Crystals of space group Cm, effective hole mass, effective electron mass and minimum direct gap

This entry lists 12 crystals of space group Cm together with their effective hole mass, effective electron mass and minimum direct gap, which I obtained from r2SCAN+rVV10 calculations in VASP. The crystal structures were relaxed beforehand with PBE+D3(BJ), not with the method used here. I did not calculate the mean atomic mass. It comes from the chemical formula alone.

| crystal | hole mass (mₑ) | electron mass (mₑ) | minimum direct gap (eV) | mean atomic mass (u) |
|---|---|---|---|---|
| Bi2I3Br3 | 0.8 | 0.5 | 2.6 | 129.8 |
| Bi4TeSe4O | 0.3 | 0.3 | 0.4 | 129.5 |
| Y2Bi2Te3Se3 | 0.3 | 0.3 | 1.1 | 121.5 |
| GaIn5Te2Se4 | 0.2 | 0.1 | 0.5 | 101.2 |
| In3TeSeS | 0.2 | 0.1 | 0.7 | 97.2 |
| In6Se5S | 0.2 | 0.1 | 0.8 | 93.0 |
| In4TeSeS2 | 0.3 | 0.1 | 0.9 | 91.2 |
| In4Se3S | 0.2 | 0.1 | 0.8 | 91.0 |
| ZnSnS2 | 0.3 | 0.3 | 1.7 | 62.1 |
| MgCdBr2Cl2 | 1.1 | 0.4 | 4.1 | 61.2 |
| MgSn5O6 | 0.8 | 0.3 | 1.4 | 59.5 |
| SiGe2P3 | 0.3 | 0.3 | 0.5 | 44.4 |

On the whole, the effective hole mass is larger where the minimum direct gap is larger. Compare In6Se5S with Bi4TeSe4O: the first has the larger minimum direct gap (0.8 eV against 0.4 eV) and still the smaller effective hole mass (0.2 mₑ against 0.3 mₑ). Of all entries, MgCdBr2Cl2 comes out with the largest minimum direct gap (4.1 eV), while Bi4TeSe4O has the smallest (0.4 eV).